Results for crystals of space group R-3m: effective hole mass and band gap

Below: effective hole mass and band gap for 6 crystals of space group R-3m, as calculated with WC in Quantum ESPRESSO. Structures used here came from an earlier relaxation with PBEsol.

```
crystal,hole mass (mₑ),band gap (eV)
BaPbCl6,1.59,0.360
B6P,0.72,2.395
YGaN2,0.67,1.455
ScGaN2,0.64,1.381
GaInN2,0.59,0.455
B6Sb,0.52,2.030
```

No clear relation between the band gap and the effective hole mass was seen in this table. At the top of the range for effective hole mass stood BaPbCl6 with 1.59 mₑ, and at the bottom stood B6Sb with 0.52 mₑ.